### Computed band gap and volume per atom for a set of crystals of space group Cm

Table 1 gives calculated values of band gap and volume per atom for 8 crystals of space group Cm. The calculations used LDA and were run in GPAW. The mean atomic mass is not a calculated result. It follows directly from the chemical formula.

| crystal | mean atomic mass (u) | band gap (eV) | volume per atom (Å³) |
|---|---|---|---|
| B4AsP3 | 26.39 | 0.8 | 11.8 |
| Cs2Ge2I3Br3 | 103.15 | 0.2 | 35.2 |
| Li3Al2GaO6 | 20.04 | 1.4 | 10.1 |
| Ga4AsP3 | 55.84 | 1.3 | 20.6 |
| Al4AsP3 | 34.47 | 1.3 | 20.6 |
| Si10GeC | 30.46 | 0.0 | 18.0 |
| Ti3Cr3S | 47.38 | 0.0 | 13.2 |
| Al2Ga2AsP3 | 45.16 | 1.4 | 20.6 |

Crystals with a larger volume per atom tend to have a higher mean atomic mass. One exception concerns Al4AsP3 and Ti3Cr3S. Of the two, Al4AsP3 has the larger volume per atom, at 20.6 Å³ compared with 13.2 Å³. Its mean atomic mass of 34.47 u is nevertheless lower than the 47.38 u found for Ti3Cr3S.